This table collects calculated values of densities of states near the Fermi level for 10 crystals that contain germanium. The calculations used PBE+D3(BJ) as implemented in GPAW 26.7.0. Before these calculations, the structures were relaxed with PBE. No calculation enters the mean atomic mass. It is derived from the formula of each crystal.

<table>
<tr><th>crystal</th><th>structure</th><th>DOS within 0.2 eV of the Fermi level (states/eV per atom)</th><th>mean atomic mass (u)</th></tr>
<tr><td>GePb3</td><td>P-4m2</td><td>0.314</td><td>174</td></tr>
<tr><td>GeSn4Pb3</td><td>Pm</td><td>0.205</td><td>146</td></tr>
<tr><td>SiGe2Pb3</td><td>P3m1</td><td>0.152</td><td>132</td></tr>
<tr><td>GePb2C</td><td>P3m1</td><td>0.327</td><td>125</td></tr>
<tr><td>Si3GeSn4</td><td>Pm</td><td>0.077</td><td>79</td></tr>
<tr><td>Ce2Al2SiGe</td><td>Imm2</td><td>2.108</td><td>72</td></tr>
<tr><td>MgGeSbP</td><td>R3m</td><td>0.585</td><td>62</td></tr>
<tr><td>MgGeAsP</td><td>R3m</td><td>0.341</td><td>51</td></tr>
<tr><td>Si3GeSnC3</td><td>Pmm2</td><td>0.157</td><td>39</td></tr>
<tr><td>Si3GeC2</td><td>I-4m2</td><td>0.196</td><td>30</td></tr>
</table>

Sorting the crystals by mean atomic mass leaves their densities of states near the Fermi level without a recognizable pattern. The density of states near the Fermi level is highest for Ce2Al2SiGe (2.108 states/eV per atom). It is lowest for Si3GeSn4 (0.077 states/eV per atom).